### Surface energy, work function and mean nearest-neighbour distance for films with (110) faces

The calculations covered 10 films with (110) faces. They were done in SIESTA 5.4.2 with vdW-DF-cx. The table records the surface energy, work function and mean nearest-neighbour distance for each.

```
crystal      crystal structure    film  surface energy (J/m²)  work function (eV)  mean nearest-neighbour distance (Å)
V2MnCo(110)             P4/mmm   6.1 Å                    3.1                4.40                               2.3929
PtRu(110)               P4/mmm  11.4 Å                    3.1                5.18                               2.6583
Al(110)                    fcc  14.2 Å                    1.3                3.91                               2.8270
NiPt(110)               P4/mmm  17.1 Å                    2.8                5.14                               2.5934
HfRu(110)            CsCl type  13.6 Å                    2.8                4.04                               2.7336
Co3Ni(110)              P4/mmm   6.9 Å                    3.3                4.41                               2.3940
MnNi(110)            CsCl type   8.3 Å                    2.5                4.39                               2.4386
YBi(110)             rock salt  11.0 Å                    1.2                3.64                               3.0840
GaBi(110)          zinc blende  11.2 Å                    0.5                3.97                               2.7677
Si2Sn(110)              I4/mmm   9.4 Å                    0.8                4.29                               2.6732
```

A larger mean nearest-neighbour distance generally went with a smaller work function. This was a tendency, not a strict rule. The tendency failed for PtRu(110) and V2MnCo(110). PtRu(110) had a larger mean nearest-neighbour distance (2.6583 Å against 2.3929 Å). But its work function of 5.18 eV was larger than the 4.40 eV of V2MnCo(110). The 3 crystals that contain nickel had a mean work function of 4.65 eV. The others averaged 4.20 eV. The work function ranged from 3.64 eV for YBi(110) to 5.18 eV for PtRu(110).